In this example, GPAW and PBEsol were used to calculate the minimum direct gaps for 14 crystals that contain sulfur, and the results are collected in the table below. The structures used here were relaxed beforehand with a different method, PBE. Only the mean atomic mass is not calculated here. It is simply derived from the formula of each crystal.

| crystal | mean atomic mass (u) | minimum direct gap (eV) |
|---|---|---|
| ZnBeS2 (I-42d) | 35 | 3.19 |
| SiSeS (I2_12_12_1) | 46 | 2.44 |
| ZnS (P3m1) | 49 | 1.88 |
| Zn7CdS8 (P3m1) | 52 | 1.42 |
| FeS2 (Pnnm) | 40 | 1.12 |
| AlGaCu2S4 (I-4) | 44 | 1.05 |
| Be3Cd3Se5S (P3m1) | 66 | 0.84 |
| Na2Bi2SeS3 (Imm2) | 80 | 0.84 |
| BaAg2S2 (P-3m1) | 83 | 0.72 |
| CuBiSCl2 (Cmcm) | 75 | 0.59 |
| NaLiNbSbS6 (R3) | 44 | 0.54 |
| Zn2CdSeS2 (P3m1) | 64 | 0.42 |
| Pb2SeS (Pmm2) | 131 | 0.33 |
| Cd3TeSeS (Imm2) | 96 | 0.33 |

The 4 crystals that contain zinc have a mean minimum direct gap of 1.73 eV. For the others, the mean is 0.88 eV. One trend stands out: when the mean atomic mass is higher, the minimum direct gap is in most cases smaller. Exceptions do occur, such as Zn7CdS8 compared with NaLiNbSbS6. With 52 u against 44 u, Zn7CdS8 has the higher mean atomic mass, but its minimum direct gap (1.42 eV) is larger than that of NaLiNbSbS6 (0.54 eV). For a further exception, take SiSeS and FeS2. You would expect SiSeS, with the higher mean atomic mass of 46 u against 40 u, to follow the trend. Its minimum direct gap, however, is larger: 2.44 eV for SiSeS compared with 1.12 eV for FeS2.